# The mean nearest-neighbour distance, formation energy and density of crystals that contain vanadium

None of the values in this table are measured. The mean nearest-neighbour distance, formation energy and density of these 13 crystals that contain vanadium come from PBEsol calculations carried out in VASP. One column is not a result of the calculations at all: the mean atomic mass is given by the formula.

```json
[
  {"crystal": "V2BiSbO8", "structure": "P422", "mean nearest-neighbour distance (Å)": 1.8513, "formation energy (eV/atom)": -1.9521, "mean atomic mass (u)": 47, "density (g/cm³)": 6.43},
  {"crystal": "V2MnCuTe7", "structure": "C2", "mean nearest-neighbour distance (Å)": 2.5894, "formation energy (eV/atom)": 0.0221, "mean atomic mass (u)": 101, "density (g/cm³)": 6.20},
  {"crystal": "ZrTi2VSi2Ge2", "structure": "Pmm2", "mean nearest-neighbour distance (Å)": 2.5617, "formation energy (eV/atom)": -0.4871, "mean atomic mass (u)": 55, "density (g/cm³)": 5.98},
  {"crystal": "VW4C5", "structure": "P-6m2", "mean nearest-neighbour distance (Å)": 2.1669, "formation energy (eV/atom)": -0.2194, "mean atomic mass (u)": 85, "density (g/cm³)": 13.93},
  {"crystal": "V4Zn5", "structure": "I4/mmm", "mean nearest-neighbour distance (Å)": 2.5312, "formation energy (eV/atom)": -0.0579, "mean atomic mass (u)": 59, "density (g/cm³)": 7.31},
  {"crystal": "Ta3VO10", "structure": "Amm2", "mean nearest-neighbour distance (Å)": 1.8227, "formation energy (eV/atom)": -2.6681, "mean atomic mass (u)": 54, "density (g/cm³)": 5.47},
  {"crystal": "VPO5", "structure": "Cc", "mean nearest-neighbour distance (Å)": 1.5536, "formation energy (eV/atom)": -2.3357, "mean atomic mass (u)": 23, "density (g/cm³)": 3.28},
  {"crystal": "VP2", "structure": "C2/m", "mean nearest-neighbour distance (Å)": 2.3552, "formation energy (eV/atom)": -0.7380, "mean atomic mass (u)": 38, "density (g/cm³)": 4.71},
  {"crystal": "TaNbV2N4", "structure": "Pmm2", "mean nearest-neighbour distance (Å)": 2.1190, "formation energy (eV/atom)": -1.3487, "mean atomic mass (u)": 54, "density (g/cm³)": 9.34},
  {"crystal": "HfV", "structure": "WC type", "mean nearest-neighbour distance (Å)": 2.8390, "formation energy (eV/atom)": 0.3913, "mean atomic mass (u)": 115, "density (g/cm³)": 10.75},
  {"crystal": "V2MoSe6", "structure": "P4_2/mnm", "mean nearest-neighbour distance (Å)": 2.3844, "formation energy (eV/atom)": -0.4801, "mean atomic mass (u)": 75, "density (g/cm³)": 6.17},
  {"crystal": "CaVSi", "structure": "P4/nmm", "mean nearest-neighbour distance (Å)": 2.6521, "formation energy (eV/atom)": -0.3661, "mean atomic mass (u)": 40, "density (g/cm³)": 3.34},
  {"crystal": "Sc2V2CoCu", "structure": "P4/mmm", "mean nearest-neighbour distance (Å)": 2.6426, "formation energy (eV/atom)": 0.0040, "mean atomic mass (u)": 52, "density (g/cm³)": 5.85}
]
```

The highest formation energy in the table belongs to HfV, at 0.3913 eV/atom, and the lowest to Ta3VO10, at -2.6681 eV/atom. A higher formation energy usually goes with a larger mean nearest-neighbour distance in this table. This is a tendency, and it has exceptions. The tendency does not hold everywhere. Take VW4C5 and ZrTi2VSi2Ge2: VW4C5 has the higher formation energy, -0.2194 eV/atom against -0.4871 eV/atom, but its mean nearest-neighbour distance of 2.1669 Å is smaller than the 2.5617 Å of ZrTi2VSi2Ge2. If we split the table, the 3 crystals that contain oxygen average -2.3186 eV/atom in formation energy, and the rest average -0.3280 eV/atom.